Effective electron mass and volume per atom of crystals of space group Fm-3m that contain oxygen from calculation

In what follows, 12 crystals of space group Fm-3m that contain oxygen are compared by their effective electron mass and volume per atom, all calculated with PBEsol in VASP 6.6.1.

| crystal | electron mass (mₑ) | volume per atom (Å³) |
|---|---|---|
| Na6AgAuO2 | 0.197 | 19.117 |
| ZrHfSn2O6 | 0.239 | 13.910 |
| LaTaSn2O6 | 0.256 | 15.684 |
| HfSnPb2O6 | 0.276 | 13.675 |
| YTaGe2O6 | 0.278 | 13.958 |
| ScPb2BiO6 | 0.414 | 14.068 |
| Sr2ZrHfO6 | 0.477 | 13.935 |
| SrCaZr2O6 | 0.494 | 13.962 |
| Sr2ScTaO6 | 0.531 | 13.177 |
| SrCaTi2O6 | 0.531 | 11.599 |
| La2TiZnO6 | 0.592 | 11.963 |
| La2YAlO6 | 0.625 | 12.773 |

Broadly, the volume per atom and the effective electron mass move in opposite directions, with some exceptions. For ScPb2BiO6, the volume per atom of 14.068 Å³ exceeds the 13.910 Å³ of ZrHfSn2O6, yet its effective electron mass is larger, 0.414 mₑ against 0.239 mₑ, contrary to the trend. Another counterexample involves SrCaZr2O6 and HfSnPb2O6. The volume per atom of SrCaZr2O6 is larger, at 13.962 Å³ against 13.675 Å³ for HfSnPb2O6, whereas its effective electron mass, 0.494 mₑ, is larger than that of HfSnPb2O6, 0.276 mₑ. At the top of the range in volume per atom stands Na6AgAuO2 with 19.117 Å³, while SrCaTi2O6, with 11.599 Å³, sits at the bottom. For YTaGe2O6 and Sr2ZrHfO6, the volume per atom is close (13.958 Å³ and 13.935 Å³), whereas the effective electron mass is not (0.278 mₑ and 0.477 mₑ).